For 15 films that contain nickel, the table gives the density of states near the Fermi level, work function and net spin moment per atom as calculated with PBEsol using Quantum ESPRESSO.

```json
[
  {"crystal": "CoNi3(0001)", "crystal structure": "P6_3/mmc", "film": "4.0 Å", "DOS within 0.2 eV of the Fermi level (states/eV per atom)": 1.530, "work function (eV)": 5.2, "net moment per atom (μB)": 1.0},
  {"crystal": "Fe2Ni3Pt3(111)", "crystal structure": "–", "film": "8 Å, Pt at the surface", "DOS within 0.2 eV of the Fermi level (states/eV per atom)": 0.737, "work function (eV)": 5.5, "net moment per atom (μB)": 1.1},
  {"crystal": "NiPt(110)", "crystal structure": "P4/mmm", "film": "13.3 Å", "DOS within 0.2 eV of the Fermi level (states/eV per atom)": 1.542, "work function (eV)": 5.4, "net moment per atom (μB)": 0.6},
  {"crystal": "Ni5Pd(100)", "crystal structure": "–", "film": "8 Å, Ni at the surface", "DOS within 0.2 eV of the Fermi level (states/eV per atom)": 1.742, "work function (eV)": 4.7, "net moment per atom (μB)": 0.6},
  {"crystal": "MnNiSb(110)", "crystal structure": "half-Heusler", "film": "4.1 Å", "DOS within 0.2 eV of the Fermi level (states/eV per atom)": 0.647, "work function (eV)": 4.5, "net moment per atom (μB)": 1.3},
  {"crystal": "NiCu(100)", "crystal structure": "C2/m", "film": "13.6 Å", "DOS within 0.2 eV of the Fermi level (states/eV per atom)": 1.070, "work function (eV)": 4.6, "net moment per atom (μB)": 0.2},
  {"crystal": "FeNiPd(010)", "crystal structure": "Imm2", "film": "5.3 Å", "DOS within 0.2 eV of the Fermi level (states/eV per atom)": 1.203, "work function (eV)": 4.6, "net moment per atom (μB)": 1.4},
  {"crystal": "MnNi3(111)", "crystal structure": "–", "film": "8 Å, Ni at the surface", "DOS within 0.2 eV of the Fermi level (states/eV per atom)": 1.161, "work function (eV)": 4.9, "net moment per atom (μB)": 1.3},
  {"crystal": "Fe2CoNi(110)", "crystal structure": "Pmmm", "film": "8.1 Å", "DOS within 0.2 eV of the Fermi level (states/eV per atom)": 1.038, "work function (eV)": 5.1, "net moment per atom (μB)": 1.9},
  {"crystal": "MnNi2Ge(110)", "crystal structure": "Heusler", "film": "6.1 Å", "DOS within 0.2 eV of the Fermi level (states/eV per atom)": 0.575, "work function (eV)": 4.7, "net moment per atom (μB)": 1.1},
  {"crystal": "FeNiPt(11-20)", "crystal structure": "P3m1", "film": "4.0 Å", "DOS within 0.2 eV of the Fermi level (states/eV per atom)": 1.147, "work function (eV)": 4.8, "net moment per atom (μB)": 1.4},
  {"crystal": "Ti4V2Ni3(111)", "crystal structure": "–", "film": "10 Å, V at the surface", "DOS within 0.2 eV of the Fermi level (states/eV per atom)": 1.215, "work function (eV)": 3.9, "net moment per atom (μB)": 0.5},
  {"crystal": "MgNi4S6(0001)", "crystal structure": "R-3", "film": "5.3 Å", "DOS within 0.2 eV of the Fermi level (states/eV per atom)": 0.881, "work function (eV)": 4.8, "net moment per atom (μB)": 0.1},
  {"crystal": "FeCo2Ni(100)", "crystal structure": "I-4m2", "film": "3.5 Å", "DOS within 0.2 eV of the Fermi level (states/eV per atom)": 1.270, "work function (eV)": 4.8, "net moment per atom (μB)": 1.8},
  {"crystal": "CoNiCu4(11-20)", "crystal structure": "R-3m", "film": "5.7 Å", "DOS within 0.2 eV of the Fermi level (states/eV per atom)": 1.223, "work function (eV)": 4.8, "net moment per atom (μB)": 0.3}
]
```

The net spin moment per atom ranges from 0.1 μB for MgNi4S6(0001) to 1.9 μB for Fe2CoNi(110). The net spin moment per atom and the work function vary here without a clear connection. The 5 crystals that contain iron have a mean net spin moment per atom of 1.5 μB. The others average 0.7 μB.